## Net spin moments per atom for a set of crystals of three elements

The net spin moments per atom of 13 crystals of three elements were computed with VASP, using BEEF-vdW, and are shown in the following table. The calculations used structures that had first been relaxed with PBEsol. The mean atomic mass column needs no calculation, since it follows from the formula alone.

| crystal | mean atomic mass (u) | net moment per atom (μB) |
|---|---|---|
| Zn3Ni12Ge (Im-3m) | 61 | 0.26 |
| ZnNi12Ge3 (Im-3m) | 62 | 0.12 |
| MnAg4Sn (R3m) | 101 | 0.00 |
| Mn5CoSi6 (Immm) | 42 | 0.72 |
| MnAlPt (P6_3/mmc) | 92 | 1.12 |
| MnCu4Sn (R3m) | 71 | 0.00 |
| VGaCo2 (Pm-3m) | 60 | 0.50 |
| CoNi2Pt12 (I4/m) | 168 | 0.45 |
| Ca2CoO3 (Immm) | 31 | 0.17 |
| ZnNi6Ge (P4/mmm) | 61 | 0.18 |
| VGaCo2 (Heusler) | 60 | 0.50 |
| MnZn4Sn (R3m) | 73 | 0.00 |
| Fe3Ni2Pt (Pmma) | 80 | 1.60 |

We see no clear connection between the net spin moment per atom and the mean atomic mass of these crystals. The 3 crystals that contain platinum have a mean net spin moment per atom of 1.06 μB. For the others, the mean is 0.24 μB.